## Computed density, density of states near the Fermi level and mean nearest-neighbour distance of selected crystals that contain copper

Using the unnamed code at the r2SCAN+SOC level, we calculated the density, density of states near the Fermi level and mean nearest-neighbour distance of 17 crystals that contain copper. The values are listed below. The mean atomic mass is not a result of the calculations. It follows directly from the chemical formula.

| crystal | density (g/cm³) | DOS within 0.2 eV of the Fermi level (states/eV per atom) | mean atomic mass (u) | mean nearest-neighbour distance (Å) |
|---|---|---|---|---|
| YCu2Si2 (I4/mmm) | 5.8 | 0.2 | 54.4 | 2.50 |
| Al6CuPt2 (I4/mmm) | 6.8 | 0.3 | 68.4 | 2.52 |
| AlCu2 (Cmcm) | 6.9 | 0.3 | 51.4 | 2.53 |
| TiCu2 (Cmcm) | 7.4 | 0.5 | 58.3 | 2.56 |
| Cu3Pd (I4/mmm) | 10.0 | 0.3 | 74.3 | 2.59 |
| Cu3Ge (I4/mmm) | 8.8 | 0.2 | 65.8 | 2.59 |
| Cu2Pt (Cmcm) | 13.8 | 0.3 | 107.4 | 2.59 |
| InCu5 (R32) | 9.2 | 0.3 | 72.1 | 2.59 |
| Cu2SnTe3 (Imm2) | 6.1 | 0.1 | 104.8 | 2.61 |
| TiCuIrW (P4mm) | 14.0 | 0.7 | 121.9 | 2.61 |
| CuAg (Pmmn) | 9.8 | 0.3 | 85.7 | 2.66 |
| TlCuTe2 (I-42d) | 6.9 | 0.1 | 130.8 | 2.66 |
| TiTaCu2 (Heusler) | 10.2 | 1.1 | 89.0 | 2.66 |
| CuAuPdSn2 (P3m1) | 10.7 | 0.3 | 120.9 | 2.68 |
| InCu2Ag (F-43m) | 9.4 | 0.3 | 87.4 | 2.72 |
| ZrTaCu2 (P-6m2) | 10.3 | 0.6 | 99.8 | 2.78 |
| CuAg3 (Cu3Au type) | 10.1 | 0.3 | 96.8 | 2.82 |

There is a general tendency for the mean atomic mass to rise with the mean nearest-neighbour distance: a larger mean nearest-neighbour distance mostly goes with a higher mean atomic mass. Compare CuAg with Cu2Pt: CuAg has the larger mean nearest-neighbour distance (2.66 Å against 2.59 Å) but the lower mean atomic mass (85.7 u against 107.4 u). A further exception is InCu2Ag compared with TiCuIrW: InCu2Ag has the larger mean nearest-neighbour distance (2.72 Å against 2.61 Å), yet its mean atomic mass is lower (87.4 u against 121.9 u). CuAg3 has the largest mean nearest-neighbour distance in the table, at 2.82 Å, whereas the smallest mean nearest-neighbour distance belongs to YCu2Si2, at 2.50 Å.